This table gives the mean nearest-neighbour distance and density of 12 crystals of space group P4/mmm, as obtained from PW91 calculations carried out in SIESTA 5.4.2. No calculation is needed for the mean atomic mass, which follows from the formula.

```json
[
  {"crystal": "Al2Mo", "mean nearest-neighbour distance (Å)": 2.6792, "mean atomic mass (u)": 50.0, "density (g/cm³)": 4.273},
  {"crystal": "Ba2ZrSnO6", "mean nearest-neighbour distance (Å)": 2.2742, "mean atomic mass (u)": 58.1, "density (g/cm³)": 6.440},
  {"crystal": "Li6AgHg", "mean nearest-neighbour distance (Å)": 2.7765, "mean atomic mass (u)": 43.8, "density (g/cm³)": 4.393},
  {"crystal": "Ti4CN3", "mean nearest-neighbour distance (Å)": 2.1240, "mean atomic mass (u)": 30.7, "density (g/cm³)": 5.218},
  {"crystal": "SrHf2PbO6", "mean nearest-neighbour distance (Å)": 2.2417, "mean atomic mass (u)": 74.8, "density (g/cm³)": 8.687},
  {"crystal": "Al2Ir", "mean nearest-neighbour distance (Å)": 2.5761, "mean atomic mass (u)": 82.1, "density (g/cm³)": 7.797},
  {"crystal": "RbKCl2", "mean nearest-neighbour distance (Å)": 3.2812, "mean atomic mass (u)": 48.9, "density (g/cm³)": 2.295},
  {"crystal": "Hf2ZnIN3", "mean nearest-neighbour distance (Å)": 2.3216, "mean atomic mass (u)": 84.5, "density (g/cm³)": 9.178},
  {"crystal": "Sr2TiPbO6", "mean nearest-neighbour distance (Å)": 2.1686, "mean atomic mass (u)": 52.6, "density (g/cm³)": 6.178},
  {"crystal": "TiCu", "mean nearest-neighbour distance (Å)": 2.7194, "mean atomic mass (u)": 55.7, "density (g/cm³)": 6.492},
  {"crystal": "WO2F", "mean nearest-neighbour distance (Å)": 1.9406, "mean atomic mass (u)": 58.7, "density (g/cm³)": 6.570},
  {"crystal": "SrZrAl2O6", "mean nearest-neighbour distance (Å)": 1.9989, "mean atomic mass (u)": 32.9, "density (g/cm³)": 5.298}
]
```

The density ranges from 2.295 g/cm³ for RbKCl2 to 9.178 g/cm³ for Hf2ZnIN3. Looking down the table, one sees that the mean atomic mass mostly follows the density: crystals with a higher density usually have a higher mean atomic mass. The trend does not hold for Ti4CN3 and RbKCl2. Although Ti4CN3 has the higher density of the two (5.218 g/cm³ against 2.295 g/cm³), its mean atomic mass is lower than that of RbKCl2 (30.7 u against 48.9 u). The volume per atom is 35.35 Å³ for RbKCl2 and 9.77 Å³ for Ti4CN3. Since density is mean atomic mass over volume per atom, this larger volume makes RbKCl2 the less dense crystal even though its atoms are heavier on average. SrZrAl2O6 and Al2Mo are likewise an exception, since SrZrAl2O6 has the higher density, 5.298 g/cm³ compared with 4.273 g/cm³, but a mean atomic mass that is lower: 32.9 u compared with 50.0 u. The atoms of Al2Mo are heavier on average, yet it is less dense than SrZrAl2O6. They occupy more space (19.42 Å³ against 10.31 Å³ per atom), and density is mean atomic mass over volume per atom.